Computed maximum atomic spin moment, surface energy, work function and mean nearest-neighbour distance for a set of films that contain manganese

The table below lists the maximum atomic spin moment, surface energy, work function and mean nearest-neighbour distance of 9 films that contain manganese, calculated with PBEsol in GPAW.

```
crystal	crystal structure	film	max. spin moment of an atom (μB)	surface energy (J/m²)	work function (eV)	mean nearest-neighbour distance (Å)
MnCoSi(010)	Pnma	3.6 Å	3.1	2.5	4.6	2.342
Mn2AsP(010)	Pmc2_1	11.8 Å	2.8	2.2	3.8	2.272
Mn2Sb(100)	P4/nmm	5.8 Å	3.5	1.5	4.2	2.501
Mn2Ga5(100)	P4/mbm	8.7 Å	2.7	1.3	4.2	2.548
MnZnO2(11-20)	P-6m2	5.3 Å	4.2	0.9	3.6	1.990
MnBi(10-10)	NiAs type	14.6 Å	3.4	0.9	4.4	2.776
Mn2AgPdAs2(001)	P-4m2	13.0 Å	3.9	0.7	4.2	2.644
CsMnP(100)	P4/nmm	5.7 Å	2.6	0.6	2.2	2.624
RbMnSb(100)	P4/nmm	4.6 Å	3.5	0.4	2.1	2.921
```

In terms of mean nearest-neighbour distance, the extremes are RbMnSb(100) (2.921 Å) and MnZnO2(11-20) (1.990 Å). The surface energy and the mean nearest-neighbour distance broadly move in opposite directions: crystals with a higher surface energy mostly show a smaller mean nearest-neighbour distance. The tendency does not hold for Mn2Sb(100) and MnZnO2(11-20). The surface energy is 1.5 J/m² for Mn2Sb(100) and 0.9 J/m² for MnZnO2(11-20), while the mean nearest-neighbour distance is 2.501 Å and 1.990 Å respectively, so the mean nearest-neighbour distance of Mn2Sb(100) is larger.